This entry gives the calculated gap between filled and empty levels, distance to the site's neighbours, change in volume per atom and substitution energy for 10 point defects in crystals that contain fluorine, obtained with PBE in Quantum ESPRESSO.

| crystal | crystal structure | defect | gap between filled and empty levels (eV) | mean distance to neighbours (Å) | change in volume (%) | substitution energy (eV) |
|---|---|---|---|---|---|---|
| BaF2 | fluorite | Sr-doped, cell of 24 atoms | 6.50 | 2.61 | -2.3 | -0.02 |
| BaFeF4 | Cmc2_1 | Ni-doped, cell of 24 atoms | 0.05 | 2.13 | -0.4 | 0.47 |
| Na2CaOF2 | P4/mmm | Ag-doped, cell of 24 atoms | 2.23 | 2.39 | -0.1 | 2.10 |
| KNaTiF6 | F-43m | Cs-doped, cell of 36 atoms | 4.81 | 3.10 | 2.5 | 0.09 |
| LiF | I4/mmm | Zn-doped, +0.5% biaxial strain in the (001) plane, cell of 32 atoms | 0.19 | 2.25 | 4.6 | 5.34 |
| KBiF6 | Ia-3 | Cs-doped, cell of 32 atoms | 2.84 | 2.99 | 5.5 | -0.09 |
| KAuF4 | I4/mcm | Se-doped, cell of 24 atoms | 0.37 | 2.36 | 6.4 | 3.39 |
| Na2LiF3 | P-3m1 | Mg-doped, cell of 24 atoms | 0.00 | 2.08 | 6.7 | 1.88 |
| AsH4F | P6_3mc | Se-doped, cell of 36 atoms | 0.00 | 1.50 | 8.2 | 4.47 |
| KMgF3 | cubic perovskite | Bi-doped, cell of 35 atoms | 0.00 | 2.37 | 8.8 | 7.42 |

Crystals with a larger gap between filled and empty levels tend to have a larger distance to the site's neighbours as well, though not in every case. Ni-doped BaFeF4 runs against this trend. Its gap between filled and empty levels is larger than that of Bi-doped KMgF3 (0.05 eV against 0.00 eV), yet its distance to the site's neighbours is smaller (2.13 Å against 2.37 Å). The defects are neutral, and their energies refer to atoms exchanged with the pure elements.